**Crystals of three elements and their density, formation energy and volume per atom**

The table below holds 12 crystals of three elements. Its columns give the density, formation energy and volume per atom. The values come from calculations with MACE-MPA-0 in MACE 0.3.16. Unlike the other columns, the mean atomic mass is not computed. It is taken from the formula.

```
crystal   structure  mean atomic mass (u)  density (g/cm³)  formation energy (eV/atom)  volume per atom (Å³)
Ni2AuSn    P4_2/mmc                 108.3             12.1                       −0.06                14.856
CuAu5Sn6       C2/m                 146.7             10.5                       −0.16                23.134
GaIn3As4       Pmm2                  89.2              5.2                       −0.26                28.232
TiTa2Al9       Fmmm                  54.4              5.9                       −0.36                15.360
MgCd2Te3       P3m1                 105.3              4.8                       −0.62                36.060
Al2CoIr        P2_1                  76.3              9.5                       −0.63                13.351
LaSiGe        I-4m2                  79.9              5.8                       −0.66                22.955
Al3Rh2Ir      P-3m1                  79.8              9.8                       −1.06                13.567
Ti3CN2       I4/mmm                  30.6              5.2                       −1.53                 9.768
Mg3Zn5O8       P3m1                  33.0              4.5                       −2.02                12.305
ZnAl2O4        Pnma                  26.2              4.5                       −2.63                 9.622
CsAlO2        Fd-3m                  48.0              4.6                       −2.65                17.342
```

Of all crystals in the table, Ni2AuSn has the highest formation energy, at −0.06 eV/atom. The lowest formation energy belongs to CsAlO2, at −2.65 eV/atom. Crystals with a higher mean atomic mass mostly have a higher formation energy as well. This is a tendency, not a strict rule. An exception appears with LaSiGe and TiTa2Al9. Of the two, LaSiGe has the higher mean atomic mass: 79.9 u versus 54.4 u. Its formation energy, however, is lower: −0.66 eV/atom versus −0.36 eV/atom. Split the table into two groups. The 3 crystals that contain oxygen average −2.43 eV/atom in formation energy. The rest average −0.59 eV/atom.